For 9 crystals of space group P-6m2, the table gives the elastic constant C12, elastic constant C33 and density as calculated with PBEsol in the unnamed plane-wave code.

| crystal | C12 (GPa) | C33 (GPa) | density (g/cm³) |
|---|---|---|---|
| TiAlW | 117 | 417.6 | 9.216 |
| Nb2MoCN2 | 230 | 754.9 | 8.425 |
| Nb6AlSiC4 | 143 | 358.1 | 7.050 |
| TaWCN | 236 | 843.9 | 15.407 |
| TiTaCN | 175 | 755.2 | 10.055 |
| ZrVC2 | 222 | 551.9 | 5.422 |
| La2AlGaNi8 | 104 | 276.7 | 8.088 |
| CdAgN | 91 | 260.5 | 7.343 |
| Ta4NbN5 | 213 | 849.3 | 13.845 |

Of all entries, TaWCN shows the highest density (15.407 g/cm³), while ZrVC2 shows the lowest density (5.422 g/cm³). On the whole, the crystals with the higher elastic constant C33 also have the higher density. The tendency fails for ZrVC2 against La2AlGaNi8: the elastic constant C33 of ZrVC2 is higher (551.9 GPa versus 276.7 GPa), and still its density is lower (5.422 g/cm³ versus 8.088 g/cm³).